### Volume per atom and band gap of crystals of space group Cm that contain selenium

We collect here the volume per atom and band gap of 9 crystals of space group Cm that contain selenium. PBE calculations in SIESTA provide every value.

| crystal | volume per atom (Å³) | band gap (eV) |
|---|---|---|
| Pb3TeSeS | 31.87 | 0.57 |
| Ga3SbTe5Se | 30.40 | 0.00 |
| Sn3TeSeS | 30.06 | 0.00 |
| Ta3VSe10 | 29.32 | 0.00 |
| Ge6SnTe6Se | 28.96 | 0.54 |
| Zr4Se3S5 | 24.74 | 0.17 |
| Zn3HgSe2S2 | 24.06 | 0.82 |
| Mg2Zn2SeS3 | 22.64 | 2.33 |
| Zn4SeS3 | 20.86 | 1.85 |

Crystals with a larger band gap tend to have a smaller volume per atom. Pb3TeSeS and Ta3VSe10 run against this trend: Pb3TeSeS has the larger band gap (0.57 eV against 0.00 eV), yet its volume per atom is larger, 31.87 Å³ against 29.32 Å³. Averaged over the 3 crystals that contain zinc, the band gap comes to 1.67 eV, compared with 0.21 eV for the rest.